Listed below are 11 crystals of two elements together with their volume per atom and density. These values were obtained from WC calculations in GPAW.

| crystal | structure | volume per atom (Å³) | density (g/cm³) |
|---|---|---|---|
| ZnS | wurtzite | 19.2 | 4.218 |
| SnS2 | CdI2 type | 23.5 | 4.308 |
| BAs | zinc blende | 13.6 | 5.224 |
| TiSe2 | CdI2 type | 20.7 | 5.511 |
| CdSe | wurtzite | 28.1 | 5.661 |
| GeSe | Pnma | 22.1 | 5.706 |
| SnSe2 | CdI2 type | 26.2 | 5.851 |
| GaN | wurtzite | 11.8 | 5.901 |
| TiTe2 | CdI2 type | 25.3 | 6.630 |
| TaS2 | P6_3/mmc | 18.8 | 7.208 |
| PtSe2 | CdI2 type | 19.9 | 9.795 |

The largest volume per atom in the table belongs to CdSe (28.1 Å³). The smallest belongs to GaN (11.8 Å³). From these data, no systematic connection between density and volume per atom can be identified. Density equals the mean atomic mass divided by the volume per atom. With the mass in u and the volume in Å³, the quotient is multiplied by 1.6605 to obtain g/cm³.